# Crystals that contain copper: entropy at 298 K and elastic constant C44

Below are entropy at 298 K and elastic constant C44 of 9 crystals that contain copper. None of the values is measured. They were computed in UPET with PET-OMAD-S.

| crystal | structure | entropy at 298 K (J/(K·mol of atoms)) | C44 (GPa) |
|---|---|---|---|
| BeCu | CsCl type | 23.00 | 123.38 |
| ZnCu2GeS4 | I-42m | 30.28 | 46.99 |
| LuCu2Si2 | I4/mmm | 31.00 | 68.14 |
| CuInS2 | I-42d | 34.15 | 34.84 |
| NiCu | P4/mmm | 28.80 | 102.63 |
| CuI | wurtzite | 44.76 | 13.25 |
| NiCuSn | I4/mmm | 35.34 | 62.35 |
| AlCuSe2 | I-42d | 34.24 | 38.20 |
| ZnCu2GeSe4 | I-42m | 37.07 | 37.99 |

The trend is negative. A higher entropy at 298 K usually comes with a lower elastic constant C44. NiCuSn goes against this trend. Its entropy at 298 K is higher than that of CuInS2, 35.34 J/(K·mol of atoms) against 34.15 J/(K·mol of atoms). Yet its elastic constant C44 is higher, 62.35 GPa against 34.84 GPa.